The table lists the substitution energy and change in volume per atom of 17 point defects in crystals that contain molybdenum, calculated with PET-OMAD-S in UPET.

```
crystal	crystal structure	defect	substitution energy (eV)	change in volume (%)
MoC	NiAs type	Sn-doped, cell of 36 atoms	4.3	1.53
MoSi2	I4/mmm	Sb-doped, cell of 27 atoms	2.2	2.62
AlMo3	Pm-3n	Hg-doped, cell of 32 atoms	2.1	0.96
BaMoO3	cubic perovskite	La-doped, cell of 40 atoms	1.4	-0.38
W2MoSi6	Fmmm	Ga-doped, cell of 27 atoms	0.6	0.64
WMo3Si4Ge4	P4mm	Ga-doped, cell of 24 atoms	0.5	0.65
TiNb3Mo2C3	P3m1	V-doped, cell of 36 atoms	0.5	-0.68
AlPtMo6	Pm-3	Ga-doped, cell of 32 atoms	0.2	-0.35
Ti4Mo4C5	Cm	Hf-doped, cell of 26 atoms	0.2	1.20
TiMoN2	P-6	W-doped, cell of 36 atoms	0.2	0.04
TiAl6Mo	C2/m	Zn-doped, cell of 24 atoms	0.0	-0.31
ScTaMo4	F-43m	Zr-doped, cell of 24 atoms	-0.2	0.21
TaWMoP3	P3m1	Ti-doped, cell of 24 atoms	-0.7	-0.48
WMoO6	P4cc	Ta-doped, cell of 32 atoms	-1.6	3.26
WMoN2	P3m1	Nb-doped, cell of 32 atoms	-1.6	0.39
ReMoO6	P4mm	Ta-doped, cell of 32 atoms	-2.2	1.30
MoN	P6_3mc	Ti-doped, cell of 32 atoms	-2.4	-0.12
```

Sorting by change in volume per atom leaves the substitution energy without a recognizable pattern.

Each defect is neutral, and its energy is given for exchange of atoms with the pure elements.